Computed elastic constant C44, elastic constant C12, longitudinal speed of sound and minimum optical phonon frequency of crystals of space group P4/nmm

For 11 crystals of space group P4/nmm, the elastic constant C44, elastic constant C12, longitudinal speed of sound and minimum optical phonon frequency given below were calculated with PET-OMat-S using UPET.

| crystal | C44 (GPa) | C12 (GPa) | longitudinal speed of sound (km/s) | min. optical phonon at Γ (cm⁻¹) |
|---|---|---|---|---|
| Cu3Mo2 | 15 | 122 | 4.67 | 29.5 |
| NaCuSe | 20 | 17 | 3.77 | 33.5 |
| LaFeBiO | 14 | 74 | 3.59 | 35.2 |
| ThSbTe | 32 | 66 | 3.61 | 53.9 |
| NaSrP | 5 | 2 | 4.05 | 54.4 |
| MnInGe | 45 | 42 | 3.86 | 72.1 |
| ScHfSn | 35 | 69 | 3.88 | 84.5 |
| HfCoNiSi2 | 98 | 127 | 5.79 | 87.4 |
| RuWN | 79 | 216 | 6.00 | 88.3 |
| TiCuW | 84 | 153 | 5.06 | 106.1 |
| CoCu | 102 | 76 | 5.32 | 131.4 |

Crystals with a higher minimum optical phonon frequency mostly have a higher elastic constant C44 as well. The tendency does not hold for NaSrP and NaCuSe. Although NaSrP has the higher minimum optical phonon frequency, 54.4 cm⁻¹ compared with 33.5 cm⁻¹, its elastic constant C44 of 5 GPa is lower than the 20 GPa of NaCuSe. The highest minimum optical phonon frequency belongs to CoCu, at 131.4 cm⁻¹. The lowest belongs to Cu3Mo2, at 29.5 cm⁻¹.